Here we give the band gaps for 12 crystals that contain zinc. These are calculated values, obtained with r2SCAN in GPAW. The mean atomic mass is not a calculated result. It follows directly from the chemical formula.

| crystal | structure | mean atomic mass (u) | band gap (eV) |
|---|---|---|---|
| MgZnSiO4 | Cm | 25.97 | 3.08 |
| NaZnCO3F | P-6m2 | 23.91 | 2.85 |
| Zn2Al3InO8 | Cm | 32.47 | 2.79 |
| Mg3Zn2CdTe6 | P31m | 90.14 | 1.86 |
| ZnCd4Se2S3 | Imm2 | 76.91 | 1.20 |
| ZnPbSe2 | P6_3mc | 107.63 | 1.14 |
| Zn3MoN4 | P2_1 | 43.51 | 0.57 |
| Zn3PbTe4 | Pm-3m | 114.22 | 0.00 |
| Ca3ZnSe4 | Pm-3m | 62.69 | 0.00 |
| ZnAg6Sn | Pmm2 | 103.91 | 0.00 |
| ZnCd5O6 | P-6m2 | 60.29 | 0.00 |
| Zn2CdPb | F-43m | 112.59 | 0.00 |

Sorting the table by band gap shows the mean atomic mass mostly decreasing as the band gap increases. The rule does not hold for every pair. Although ZnPbSe2 has the larger band gap (1.14 eV, compared with 0.00 eV for Ca3ZnSe4), its mean atomic mass of 107.63 u is higher than the 62.69 u of Ca3ZnSe4. Among the crystals that contain oxygen, 4 in number, the mean band gap is 2.18 eV, against 0.60 eV among the others.